For 6 crystals that contain nitrogen, we calculated the band gap and effective hole mass with rev-vdW-DF2 in CP2K 2026.2, and the results are collected in the table below. Each structure had been relaxed with PBEsol before the present calculations.

```
crystal      structure  band gap (eV)  hole mass (mₑ)
Al2Ga9InN12         Cm          1.951             0.4
Nb3Al3N8            Pm          1.645             1.3
YSc2InN4          P2/m          0.768             0.4
V3Al3N8             Pm          0.766             2.6
B2PN             P-4m2          0.511             0.3
YSc2AlN4            P1          0.383             0.6
```

In the present data, effective hole mass and band gap vary largely independently of each other. At 1.951 eV, the band gap of Al2Ga9InN12 is the largest in the table. That of YSc2AlN4, 0.383 eV, is the smallest. Some of these crystals exist only on paper, and calculations of this kind cannot tell whether all of them can be made.